For 6 crystals of four elements, the minimum direct gaps were calculated with PBEsol+D3(BJ), using PySCF 2.15.1, and are collected in the following table. The calculations were done on structures that had previously been relaxed with PBE+D3(BJ). The mean atomic mass is not a result of the calculations but follows directly from the formula.

```
crystal	mean atomic mass (u)	minimum direct gap (eV)
LiS2ClO2 (Imm2)	23.1	2.003
Al4TeSeS2 (P3m1)	47.3	0.871
LiSe2ClO2 (Imm2)	38.7	0.691
Bi4Te3Se2S (Pm)	140.9	0.554
BiSbTe2S (R3m)	123.6	0.159
Bi3SbTe4Se2 (Cm)	141.7	0.152
```

The minimum direct gap and the mean atomic mass broadly run in opposite directions: the crystals with a larger minimum direct gap mostly have a lower mean atomic mass. Against this tendency, Al4TeSeS2 has a larger minimum direct gap than LiSe2ClO2 (0.871 eV against 0.691 eV) and still a higher mean atomic mass (47.3 u against 38.7 u). The largest minimum direct gap in the table is found for LiS2ClO2 (2.003 eV), and the smallest for Bi3SbTe4Se2 (0.152 eV).